**Minimum direct gap and electron affinity for films with (10-10) faces that contain sulfur, as calculated**

Here we collect 12 films with (10-10) faces that contain sulfur together with their minimum direct gap and electron affinity. Every value was calculated with PBE, using GPAW.

```
crystal               crystal structure                     film  minimum direct gap (eV)  electron affinity (eV)
Hg2SeS(10-10)                    P6_3mc                   11.3 Å                      0.3                    5.14
HgS(10-10)                       P6_3mc                    7.4 Å                      0.6                    5.03
CdS(10-10)                     wurtzite                   14.6 Å                      1.3                    4.59
Cd2SeS(10-10)                         –    8 Å, S at the surface                      1.5                    4.48
PbS(10-10)                       P6_3mc                   14.2 Å                      0.6                    4.23
PbSnS2(10-10)                      R-3m                    6.0 Å                      0.5                    4.05
Sn2PbS3(10-10)                    P-3m1                    3.6 Å                      0.6                    4.04
NaNbS2(10-10)                  P6_3/mmc                    5.9 Å                      0.4                    4.03
Zn3SeS2(10-10)                        –  10 Å, Se at the surface                      1.8                    3.76
Mg2Zn3SnSe3S3(10-10)               P31m                    6.0 Å                      1.6                    3.60
ZnPbSeS(10-10)                   P6_3mc                    6.8 Å                      2.1                    3.37
CaMgS2(10-10)                      R-3m                    4.5 Å                      2.3                    2.81
```

If we compare two crystals, the one with the larger minimum direct gap will in most cases have the smaller electron affinity. CdS(10-10) and NaNbS2(10-10) go against the tendency. Although the minimum direct gap of CdS(10-10) is larger (1.3 eV versus 0.4 eV), its electron affinity is larger than that of NaNbS2(10-10) (4.59 eV versus 4.03 eV). Compare also Cd2SeS(10-10) with Sn2PbS3(10-10): with 1.5 eV against 0.6 eV, the minimum direct gap of Cd2SeS(10-10) is larger, and still the electron affinity of Cd2SeS(10-10) is larger, at 4.48 eV against 4.04 eV for Sn2PbS3(10-10). Splitting the table in two, we find a mean minimum direct gap of 1.8 eV for the 3 crystals that contain zinc and of 0.9 eV for the rest. The minimum direct gap is largest for CaMgS2(10-10), at 2.3 eV, and smallest for Hg2SeS(10-10), at 0.3 eV.